14 gallium-doped crystals that contain selenium were calculated with PBEsol in VASP. The table gives their change in volume per atom and distance to the site's neighbours.

| crystal | crystal structure | defect | change in volume (%) | mean distance to neighbours (Å) |
|---|---|---|---|---|
| Zn2SeS | R3m | Ga-doped, cell of 28 atoms | 1.694 | 2.51 |
| SnSb2Te2Se2 | R-3m | Ga-doped, cell of 28 atoms | −1.645 | 2.78 |
| Hg2SeS | P3m1 | Ga-doped, cell of 36 atoms | −0.678 | 2.34 |
| Cr2CuSe4 | spinel | Ga-doped, cell of 28 atoms | 2.199 | 2.42 |
| Zn2Cd2SeS3 | Cm | Ga-doped, cell of 32 atoms | −0.314 | 2.42 |
| Zn5SeS4 | R3m | Ga-doped, cell of 40 atoms | 1.163 | 2.46 |
| Zn4CdSe4S | R3m | Ga-doped, cell of 30 atoms | 1.412 | 2.53 |
| Mg2Zn4Se3S3 | P3m1 | Ga-doped, cell of 36 atoms | 1.214 | 2.51 |
| Zn2HgTe2Se | P3m1 | Ga-doped, cell of 24 atoms | 1.498 | 2.68 |
| ZnCdHgSe3 | Imm2 | Ga-doped, cell of 30 atoms | −0.618 | 2.47 |
| Zn3Hg3SeS5 | P3m1 | Ga-doped, cell of 36 atoms | 1.086 | 2.42 |
| HgCdSe2 | P3m1 | Ga-doped, cell of 36 atoms | −0.372 | 2.48 |
| Cd3HgSe4 | P3m1 | Ga-doped, cell of 32 atoms | −0.223 | 2.50 |
| PbSe | rock salt | Ga-doped, cell of 32 atoms | −1.626 | 2.90 |

The distance to the site's neighbours is largest for Ga-doped PbSe at 2.90 Å and smallest for Ga-doped Hg2SeS at 2.34 Å. Knowing the distance to the site's neighbours of an entry says little about its change in volume per atom in this table. The distance to the site's neighbours barely differs between Ga-doped Zn5SeS4 (2.46 Å) and Ga-doped ZnCdHgSe3 (2.47 Å). The change in volume per atom does: 1.163 % against −0.618 %. The 7 crystals that contain sulfur have a mean distance to the site's neighbours of 2.46 Å, the others one of 2.60 Å.